The table below lists the electronic permittivity and static permittivity of 14 crystals that contain oxygen. All values were calculated with PBEsol in the unnamed code. It should be kept in mind that these calculations cannot tell whether every one of these crystals can be made. Some of them exist only on paper.

| crystal | electronic relative permittivity | static relative permittivity |
|---|---|---|
| NbBiO4 (I4_1/a) | 6.47 | 39 |
| AlAgO2 (R-3m) | 6.02 | 11 |
| Ba2ZnMoO6 (Fm-3m) | 5.43 | 39 |
| Ba3Zr2PbO9 (P-3m1) | 5.09 | 55 |
| ZrGeO4 (I4_1/a) | 4.97 | 19 |
| HfGe2SnO8 (I-4) | 4.92 | 18 |
| La2O3 (P-3m1) | 4.89 | 27 |
| Sr2TaAlO6 (Fm-3m) | 4.39 | 26 |
| NaLi3Nb4O12 (C2) | 4.16 | 19 |
| Ca2SiGeO6 (Fm-3m) | 4.06 | 30 |
| MgHfO3 (R-3) | 4.02 | 15 |
| Lu2Si2O7 (P2_1/m) | 3.41 | 10 |
| Mg3ZnSi2O8 (R-3m) | 3.35 | 9 |
| SiGeO4 (P2) | 2.82 | 6 |

On the whole, the electronic permittivity tends to be higher where the static permittivity is higher. Ca2SiGeO6 and AlAgO2 go against this tendency. Ca2SiGeO6 has the higher static permittivity of the two (30 against 11), but its electronic permittivity (4.06) is lower than that of AlAgO2 (6.02). The mean static permittivity is 14 for the 4 crystals that contain silicon and 27 for the others.